Nitrogen vacancies: defect formation energy, maximum shift of a host atom and outward shift of the neighbours

The data cover 8 nitrogen vacancies. Their defect formation energy, maximum shift of a host atom and outward shift of the neighbours were computed in the unnamed code at the PBE level.

| crystal | crystal structure | defect | defect formation energy (eV) | max. shift of a host atom (Å) | mean outward shift of neighbours (Å) |
|---|---|---|---|---|---|
| Ta2Nb3N5 | P-6m2 | N vacancy (site 3 of 3), cell of 39 atoms | 4.35 | 0.02 | 0.01 |
| AlGaPN | Pmm2 | N vacancy, cell of 31 atoms | 2.36 | 0.25 | 0.10 |
| In4As2PN | Cm | N vacancy, cell of 31 atoms | 0.13 | 0.64 | 0.13 |
| SiGeSnN4 | Pm | N vacancy (site 3 of 8), cell of 27 atoms | 4.55 | 0.07 | 0.02 |
| W3Mo5N8 | Cm | N vacancy (site 5 of 6), cell of 31 atoms | 1.57 | 0.15 | 0.02 |
| AlIn2N3 | Cmc2_1 | N vacancy (next to 2 Al and 2 In), cell of 23 atoms | 2.76 | 0.22 | 0.02 |
| HfTi2N3 | P2/m | N vacancy (site 3 of 4), cell of 23 atoms | 2.48 | 0.10 | 0.08 |
| AlGaB4N6 | Cm | N vacancy (site 4 of 6), cell of 35 atoms | 4.35 | 0.62 | 0.18 |

The maximum shift of a host atom mostly rises with the outward shift of the neighbours. Crystals with a larger outward shift of the neighbours usually show a larger maximum shift of a host atom. The N vacancy in HfTi2N3 and the N vacancy in AlIn2N3 go against this tendency. The N vacancy in HfTi2N3 has the larger outward shift of the neighbours of the two (0.08 Å against 0.02 Å). Yet its maximum shift of a host atom is smaller (0.10 Å against 0.22 Å). The outward shift of the neighbours ranges from 0.01 Å for the N vacancy in Ta2Nb3N5 to 0.18 Å for the N vacancy in AlGaB4N6. The defects carry no charge. Atoms are exchanged with the pure elements in the energy calculation.